The following table gives electron affinity, ionisation energy and band gap for 9 films with (11-20) faces. The values were obtained from PBEsol calculations performed with VASP. The geometries were not optimised in these runs but taken from relaxations performed with PBE.

| crystal | crystal structure | film | electron affinity (eV) | ionisation energy (eV) | band gap (eV) |
|---|---|---|---|---|---|
| BP(11-20) | R-3m | 6.4 Å | 4.886 | 5.264 | 0.38 |
| AlN(11-20) | wurtzite | 6.3 Å | 3.185 | 5.897 | 2.71 |
| Al2TeC(11-20) | R3m | 7.3 Å | 3.949 | 4.737 | 0.79 |
| SiGe(11-20) | P-3m1 | 9.9 Å, H-capped | 3.513 | 4.554 | 1.04 |
| GeSn2Te2Se(11-20) | P3m1 | 6.5 Å | 4.251 | 4.784 | 0.53 |
| GaIn2As2P(11-20) | P3m1 | 4.2 Å | 3.691 | 5.310 | 1.62 |
| BN(11-20) | wurtzite | 5.1 Å | 2.782 | 6.619 | 3.84 |
| Tl3ICl2(11-20) | P-6m2 | 9.2 Å | 2.838 | 5.358 | 2.52 |
| AlGaSbAs(11-20) | P3m1 | 6.3 Å | 4.664 | 5.096 | 0.43 |

The ionisation energy ranges from 4.554 eV for SiGe(11-20) to 6.619 eV for BN(11-20). Crystals with a larger band gap tend to have a higher ionisation energy as well. The tendency does not hold for SiGe(11-20) compared with BP(11-20). Although the band gap of SiGe(11-20) is larger, 1.04 eV as opposed to 0.38 eV, its ionisation energy of 4.554 eV is lower than the 5.264 eV of BP(11-20).